### Films that contain lead: ionisation energy, band gap and electron affinity

This table covers 20 films that contain lead. Its columns hold the ionisation energy, band gap and electron affinity, which we obtain from PBE0@PBE calculations in GPAW. Before these calculations, we relax the crystal structures with PBE.

| crystal | crystal structure | film | ionisation energy (eV) | band gap (eV) | electron affinity (eV) |
|---|---|---|---|---|---|
| Ge2PbTe3(11-20) | – | 13 Å, Pb at the surface | 4.75 | 1.471 | 3.28 |
| CaPbO2(100) | Pmma | 4.9 Å | 4.83 | 3.778 | 1.05 |
| SnPbSe2(100) | P4/nmm | 8.7 Å | 5.08 | 1.907 | 3.17 |
| Pb2SeS(110) | P4/mmm | 9.2 Å | 5.14 | 1.935 | 3.20 |
| PbTe(110) | rock salt | 11.6 Å | 5.18 | 1.301 | 3.87 |
| PbSe(001) | rock salt | 9.3 Å | 5.18 | 1.872 | 3.31 |
| PbS(001) | rock salt | 6.0 Å | 5.31 | 2.944 | 2.37 |
| SnPbTeSe(11-20) | R3m | 4.5 Å | 5.42 | 2.360 | 3.06 |
| Pb5TeS4(110) | C2/m | 8.2 Å | 5.42 | 2.413 | 3.01 |
| SnPbTeS(11-20) | R3m | 4.4 Å | 5.43 | 2.417 | 3.01 |
| SnPb2SeS2(010) | Cm | 4.3 Å | 5.48 | 2.740 | 2.74 |
| Pb5SeS4(010) | C2/m | 4.3 Å | 5.72 | 3.109 | 2.61 |
| CdPbSeS(11-20) | R3m | 8.5 Å | 6.24 | 3.184 | 3.05 |
| MgPbSeS(11-20) | R3m | 4.0 Å | 6.30 | 4.020 | 2.28 |
| Sr3Ca2PbCl12(11-20) | – | 8 Å, Ca at the surface | 7.49 | 6.045 | 1.45 |
| Sr3Hg2PbCl12(11-20) | – | 8 Å, Hg at the surface | 7.58 | 4.266 | 3.32 |
| Sr3Ge2PbCl12(11-20) | – | 8 Å, Ge at the surface | 7.71 | 5.303 | 2.41 |
| SrPbCl4(11-20) | R-3m | 10.0 Å | 8.07 | 5.984 | 2.09 |
| Ca2PbF6(10-10) | P-3m1 | 13.9 Å | 8.22 | 6.884 | 1.34 |
| Cs2PbCl6(111) | Fm-3m | 12.5 Å | 8.40 | 3.409 | 4.99 |

The band gap and the ionisation energy mostly go up together in this table. The tendency fails for CaPbO2(100) against SnPbTeSe(11-20): the band gap of CaPbO2(100) is larger (3.778 eV versus 2.360 eV), and still its ionisation energy is lower (4.83 eV versus 5.42 eV). The ionisation energy ranges from 4.75 eV for Ge2PbTe3(11-20) to 8.40 eV for Cs2PbCl6(111).